Computed change in volume per atom and distance to the site's neighbours in point defects in crystals that contain tellurium

Shown below are 16 point defects in crystals that contain tellurium with their change in volume per atom and distance to the site's neighbours. All values were calculated with PBE using GPAW 26.7.0.

| crystal | crystal structure | defect | change in volume (%) | mean distance to neighbours (Å) |
|---|---|---|---|---|
| HgZnTe2 | P3m1 | 5.56% P | -2.596 | 2.4136 |
| ZnSnTe2 | Pm | 12.5% Ag | -3.293 | 3.3172 |
| Cd6Te2SeS3 | P3m1 | P-doped, cell of 36 atoms | -2.011 | 2.5066 |
| MgZn3Te4 | Amm2 | 25% Sb, −0.75% biaxial strain in the (001) plane | 1.015 | 2.6861 |
| Hg5Te3Se2 | Imm2 | 10% Al | -0.764 | 2.5794 |
| Ga2CdTe4 | I-4 | In-doped, cell of 35 atoms | 0.860 | 2.9037 |
| ReTeS | F-43m | Ta-doped, cell of 24 atoms | 1.111 | 2.3903 |
| Ca3TeC | Pm-3m | Bi-doped, cell of 35 atoms | -0.206 | 3.5183 |
| ZnCdHg2Te4 | Pmm2 | 25% As | -6.457 | 2.5587 |
| Ge2SnTeSe2 | P3m1 | 12.5% P | -2.119 | 2.8329 |
| ZnCdTeSe | R3m | 25% Al | 2.113 | 2.6007 |
| Zn2TeSe | R3m | Cd-doped, cell of 28 atoms | 1.594 | 2.7386 |
| Sn2TeS3 | Ima2 | Ti-doped, cell of 24 atoms | -1.615 | 2.5820 |
| Te | P3_121 | I-doped, cell of 27 atoms | 0.855 | 3.2495 |
| Zn6TeS5 | Cm | Ga-doped, cell of 24 atoms | 2.063 | 2.5355 |
| PbTe | rock salt | Bi-doped, cell of 32 atoms | -0.243 | 3.2178 |

The distance to the site's neighbours does not follow the change in volume per atom in any clear way for these crystals.